The values below are formation energy, volume per atom and density of 8 crystals that contain boron, computed with MACE-MPA-0 as implemented in MACE. Unlike the other columns, the mean atomic mass comes directly from the formula, not from the calculations.

| crystal | formation energy (eV/atom) | mean atomic mass (u) | volume per atom (Å³) | density (g/cm³) |
|---|---|---|---|---|
| MgZrB2O6 (R-3) | −2.95 | 23.3 | 10.302 | 3.76 |
| TiCdB2O6 (R-3) | −2.51 | 27.8 | 10.462 | 4.41 |
| AlB3As2N2 (R3m) | −0.23 | 29.7 | 11.170 | 4.41 |
| TiTaB2 (P4/mmm) | −0.55 | 62.6 | 11.842 | 8.78 |
| Nb3B2 (P4/mbm) | −0.65 | 60.1 | 12.812 | 7.79 |
| TaVB2 (P-6m2) | 0.07 | 63.4 | 13.312 | 7.91 |
| Al5B2As5P2 (R3m) | −0.21 | 42.4 | 19.932 | 3.53 |
| BSbAsP (R3m) | 0.19 | 59.6 | 20.421 | 4.85 |

Of all entries, BSbAsP has the highest formation energy, 0.19 eV/atom, and MgZrB2O6 the lowest, −2.95 eV/atom. Where the volume per atom is larger, the formation energy is usually higher too. Compare Nb3B2 and AlB3As2N2: the volume per atom is 12.812 Å³ for Nb3B2 and 11.170 Å³ for AlB3As2N2, yet the formation energy of Nb3B2, −0.65 eV/atom, is lower than that of AlB3As2N2, −0.23 eV/atom. A mean formation energy of −0.08 eV/atom holds for the 3 crystals that contain arsenic, and a mean of −1.32 eV/atom for all others.